## Calculated longitudinal speed of sound and Poisson's ratio for crystals of three elements

What you see in the table are the longitudinal speed of sound and Poisson's ratio of 11 crystals of three elements, calculated with GFN1-xTB using tblite. The mean atomic mass is not a calculated result. It follows directly from the formula.

| crystal | longitudinal speed of sound (km/s) | Poisson's ratio | mean atomic mass (u) |
|---|---|---|---|
| Ge5Sn2C (P3m1) | 4.056 | 0.405 | 77 |
| GaIn6P7 (R3m) | 4.824 | 0.330 | 70 |
| Al4GaAs5 (R3m) | 4.962 | 0.308 | 55 |
| Al2AsP (Pmmm) | 5.807 | 0.331 | 40 |
| Al2AsP (P-4m2) | 6.061 | 0.292 | 40 |
| Al7As3P4 (R3m) | 6.195 | 0.288 | 38 |
| Al8AsP7 (R3) | 6.532 | 0.269 | 32 |
| Al4AsP3 (Pm-3m) | 6.551 | 0.300 | 34 |
| NbSi3C4 (P3m1) | 8.494 | 0.291 | 28 |
| GeSiC2 (P-4m2) | 8.910 | 0.226 | 31 |
| B2AsN (P-4m2) | 9.609 | 0.194 | 28 |

As a rough pattern, crystals with a higher longitudinal speed of sound tend to have a lower Poisson's ratio, though not every pair follows it. Al4AsP3 and Al7As3P4 go against the trend. Al4AsP3 has the higher longitudinal speed of sound of the two (6.551 km/s versus 6.195 km/s), but its Poisson's ratio of 0.300 is higher than the 0.288 we get for Al7As3P4. The Poisson's ratio spans from 0.194 for B2AsN up to 0.405 for Ge5Sn2C.